This memo covers 15 arsenic vacancies in crystals that contain phosphorus. Their outward shift of the neighbours and maximum shift of a host atom were calculated with VASP using PBEsol, and the results are tabulated below.

| crystal | crystal structure | defect | mean outward shift of neighbours (Å) | max. shift of a host atom (Å) |
|---|---|---|---|---|
| In4As3P | R3m | As vacancy (site 1 of 3), cell of 31 atoms | -0.19 | 0.330 |
| GaInAsP | Cm | As vacancy (site 3 of 3), cell of 23 atoms | -0.20 | 0.521 |
| Al5GaAs2P4 | Cm | As vacancy (next to 2 Al and 2 Ga), cell of 35 atoms | -0.28 | 0.441 |
| Al7Sb2As2P3 | R3m | As vacancy (site 2 of 2), cell of 55 atoms | -0.38 | 0.568 |
| Ga6As5P | P3m1 | As vacancy (site 2 of 5), cell of 35 atoms | -0.28 | 0.367 |
| In6As5P | Cm | As vacancy (site 2 of 5), cell of 23 atoms | -0.14 | 0.691 |
| Al3In2As4P | Imm2 | As vacancy (site 2 of 4), cell of 29 atoms | -0.26 | 0.559 |
| In5As3P2 | R3m | As vacancy (site 1 of 3), cell of 29 atoms | -0.33 | 0.424 |
| In5Sb2As2P | Cm | As vacancy (site 2 of 2), cell of 29 atoms | -0.38 | 1.108 |
| In3SbAsP | Pm | As vacancy (site 2 of 2), cell of 23 atoms | -0.29 | 1.023 |
| Al2GaAs2P | P3m1 | As vacancy (next to 1 Al and 3 Ga), cell of 23 atoms | -0.18 | 0.447 |
| Ga5As2P3 | R3m | As vacancy (site 2 of 2), cell of 29 atoms | -0.30 | 0.444 |
| Al4Ga2As5P | P3m1 | As vacancy (site 2 of 5), cell of 35 atoms | -0.31 | 0.420 |
| Al2AsP | P-4m2 | As vacancy (site 2 of 2), cell of 23 atoms | -0.18 | 0.894 |
| Al4SbAs2P | Pm | As vacancy (site 2 of 2), cell of 31 atoms | -0.29 | 0.426 |

For this set of crystals, knowing the maximum shift of a host atom gives little guide to the outward shift of the neighbours.